Density and mean nearest-neighbour distance for a set of crystals of three elements

VASP 6.6.1 calculations with PBEsol gave the density and mean nearest-neighbour distance of the 14 crystals of three elements in the table. The mean atomic mass is taken from the formula, not computed.

```
crystal    structure  density (g/cm³)  mean atomic mass (u)  mean nearest-neighbour distance (Å)
YIn5N6          P2/m              8.0                    62                               2.3121
LuGaO3           R3c              8.8                    59                               1.9824
Ca2AuO3         C2/m              6.6                    54                               2.1553
AlCuAg2         C2/c              8.6                    77                               2.6139
NiPd2Sb4          Cm              8.9                   108                               2.6534
KOs2O6         Fd-3m              6.6                    57                               2.0469
Au2BrCl         Amm2             10.2                   127                               2.7450
Nb3RuN4         P3m1              8.6                    54                               2.1304
TiTaB4        P6/mmm              8.7                    45                               1.9737
BiCl2F        P4/mmm              3.8                    75                               2.4675
Ga3AlN4           Cc              5.4                    37                               1.9166
Ga2Cd3Pt3       Pmm2             13.1                   133                               2.7318
Ga3InN4         Pmmm              7.7                    48                               2.1225
TiNbGe2         Pmmm              7.4                    72                               2.6208
```

On the whole, the mean atomic mass is higher for crystals whose mean nearest-neighbour distance is larger. An exception: Ca2AuO3 has a larger mean nearest-neighbour distance than LuGaO3 (2.1553 Å against 1.9824 Å), yet its mean atomic mass is lower (54 u against 59 u). Au2BrCl has the largest mean nearest-neighbour distance in the table (2.7450 Å), and Ga3AlN4 has the smallest mean nearest-neighbour distance (1.9166 Å).